## Computed maximum gap near the Fermi level, defect formation energy and maximum shift of a host atom for point defects in crystals that contain zinc

This memo reports the maximum gap near the Fermi level, defect formation energy and maximum shift of a host atom of 10 point defects in crystals that contain zinc. All values were calculated with PBEsol using VASP.

```
crystal    crystal structure                                             defect  max. gap near the Fermi level (eV)  defect formation energy (eV)  max. shift of a host atom (Å)
Mg4ZnO5                 R-3m                Mg-on-Zn antisite, cell of 40 atoms                                 3.6                         -2.92                          0.023
Mg3ZnO4                 C2/m  Zn-on-Mg antisite (site 1 of 2), cell of 32 atoms                                 2.9                          2.87                          0.029
MgZnO2                  P3m1  Mg-on-Zn antisite (site 1 of 2), cell of 32 atoms                                 1.7                         -2.46                          0.040
K4ZnAsP                  R3m                 P-on-As antisite, cell of 28 atoms                                 0.9                          0.15                          0.067
Mg2Zn3S5                 R3m  Mg-on-Zn antisite (site 3 of 3), cell of 30 atoms                                 2.4                         -1.18                          0.090
MgZn4O5                  R3m          O vacancy (site 3 of 5), cell of 29 atoms                                 0.9                          4.39                          0.178
MgZn4SeS4                R3m         Zn vacancy (site 1 of 4), cell of 29 atoms                                 1.6                          3.36                          0.193
MgZn3HgS5                R3m  Hg-on-Zn antisite (site 3 of 3), cell of 30 atoms                                 0.9                          1.28                          0.212
ZnHgTeSe                 R3m                Hg-on-Se antisite, cell of 28 atoms                                 0.7                          2.30                          0.402
Mg3Zn5S8                  Pm          S vacancy (site 6 of 8), cell of 31 atoms                                 1.5                          3.88                          0.577
```

Of the crystals in the table, the Mg-on-Zn antisite in Mg4ZnO5 has the largest maximum gap near the Fermi level, at 3.6 eV, and the Hg-on-Se antisite in ZnHgTeSe has the smallest, at 0.7 eV. The maximum shift of a host atom tends to decrease as the maximum gap near the Fermi level increases. Crystals whose maximum gap near the Fermi level is larger mostly show a smaller maximum shift of a host atom. One exception is the Zn vacancy in MgZn4SeS4, compared with the P-on-As antisite in K4ZnAsP. Although the maximum gap near the Fermi level of the Zn vacancy in MgZn4SeS4 is larger (1.6 eV against 0.9 eV), its maximum shift of a host atom (0.193 Å) is larger than that of the P-on-As antisite in K4ZnAsP (0.067 Å). A second exception is given by the S vacancy in Mg3Zn5S8 and the O vacancy in MgZn4O5. Of the two, the larger maximum gap near the Fermi level belongs to the S vacancy in Mg3Zn5S8 (1.5 eV, against 0.9 eV for the O vacancy in MgZn4O5), while its maximum shift of a host atom of 0.577 Å is nonetheless larger than the 0.178 Å of the O vacancy in MgZn4O5. For the 4 crystals in the table that contain oxygen, the mean maximum gap near the Fermi level amounts to 2.3 eV. The remaining crystals average 1.3 eV. All defects considered are neutral. Their energies are given for atoms exchanged with the pure elements.